### Calculated volume per atom and density of crystals that contain nickel

Listed below are the volume per atom and density of 12 crystals that contain nickel, as calculated with SevenNet-0 in SevenNet 0.13.0. It should be kept in mind that the mean atomic mass follows from the formula and is not a calculated result.

```
crystal	volume per atom (Å³)	density (g/cm³)	mean atomic mass (u)
NiCu2Sn (Cmcm)	13.78	9.172	76.12
Ga3Ni2 (P-3m1)	14.11	7.685	65.31
Fe8Ni3Pt (P-3m1)	11.85	9.548	68.16
Ni2TeSe (P-6m2)	17.05	7.886	80.99
NiCu (P4/mmm)	11.33	8.961	61.12
MnNiO2 (P3m1)	10.44	5.790	36.41
MnNiPtRu (Pmmm)	13.19	12.901	102.45
Ni3PdSi2Ge2 (Pm)	13.66	7.352	60.49
NiPdGe (P4/nmm)	13.88	9.479	79.25
CoNiTe2 (P-3m1)	18.09	8.558	93.21
FeNiB2 (I-4m2)	8.05	7.019	34.04
Li2InNi (F-43m)	15.21	5.116	46.85
```

Crystals with a higher density tend to have a higher mean atomic mass as well. Counter to the trend, Fe8Ni3Pt shows a mean atomic mass of 68.16 u, which is lower than the 93.21 u found for CoNiTe2, even though Fe8Ni3Pt has the higher density (9.548 g/cm³ against 8.558 g/cm³). That CoNiTe2 is less dense than Fe8Ni3Pt despite its heavier atoms follows from the volume per atom: 18.09 Å³ for CoNiTe2, compared with 11.85 Å³ for Fe8Ni3Pt. A further exception is given by NiCu2Sn and Ni2TeSe: NiCu2Sn has the higher density (9.172 g/cm³ against 7.886 g/cm³), yet its mean atomic mass of 76.12 u is lower than that of Ni2TeSe (80.99 u). The lower density of Ni2TeSe compared with NiCu2Sn is due to its larger volume per atom, 17.05 Å³ against 13.78 Å³. This outweighs the heavier atoms of Ni2TeSe. Values of the density range from 5.116 g/cm³ for Li2InNi to 12.901 g/cm³ for MnNiPtRu.